Calculated transverse speed of sound and bulk modulus of crystals of space group Imm2

We calculated the transverse speed of sound and bulk modulus of 11 crystals of space group Imm2 with GFN1-xTB, using tblite 0.8.0, and list them in the following table.

```
crystal	transverse speed of sound (km/s)	bulk modulus (GPa)
Ga2InP3	2.94	71.6
Ga2InAs3	2.13	60.5
B3AsP2	5.91	158.6
Al3Ga2As4P	2.74	64.0
Ga5SbAs4	2.34	55.8
In3AsP2	2.08	62.3
Ge7Sn3	2.32	66.0
Al5As3P2	3.16	68.4
Ga3AsP2	2.89	64.9
Al3AsP2	3.55	69.4
In5AsP3N	2.04	64.5
```

In most cases, the higher the transverse speed of sound, the higher the bulk modulus. Exceptions exist. One is Ga5SbAs4, whose transverse speed of sound of 2.34 km/s is higher than the 2.04 km/s of In5AsP3N, while its bulk modulus of 55.8 GPa is lower than the 64.5 GPa of In5AsP3N. Down the group, the bulk modulus values fall without interruption: B3AsP2 158.6 GPa, Al3AsP2 69.4 GPa, Ga3AsP2 64.9 GPa, In3AsP2 62.3 GPa. Values of bulk modulus range from 55.8 GPa for Ga5SbAs4 to 158.6 GPa for B3AsP2.